Listed here are 12 crystals of space group C2/m with their volume per atom, net spin moment per atom and formation energy, all calculated with PBE+U using VASP.

```
crystal      volume per atom (Å³)  net moment per atom (μB)  formation energy (eV/atom)
Li3MnFe2O6                   9.42                     0.000                      -2.016
NaNi2O3                      9.92                     0.500                      -1.285
Mn5Co2SbO12                 10.44                     1.200                      -1.724
Mn3CdFe4O12                 10.59                     0.187                      -1.696
Ca2VFeO6                    11.27                     0.000                      -2.678
MgFe4Ag3O8                  11.53                     0.563                      -1.327
Ti8CrAg2O19                 12.08                     0.067                      -3.009
MnSn9O20                    12.32                     0.100                      -2.053
Eu2CdB2O6                   12.87                     1.273                      -2.823
Ba2Mg2NiF10                 13.75                     0.133                      -3.696
Ba4VMo2O12                  14.16                     0.053                      -2.791
Na5MnF8                     14.96                     0.000                      -2.923
```

Of the crystals listed, NaNi2O3 has the highest formation energy (-1.285 eV/atom) and Ba2Mg2NiF10 the lowest formation energy (-3.696 eV/atom). Where the volume per atom is larger, the formation energy is generally lower. One departure from the tendency involves MgFe4Ag3O8 and Li3MnFe2O6. Although MgFe4Ag3O8 has the larger volume per atom of the two, at 11.53 Å³ against 9.42 Å³, its formation energy of -1.327 eV/atom is higher than the -2.016 eV/atom of Li3MnFe2O6.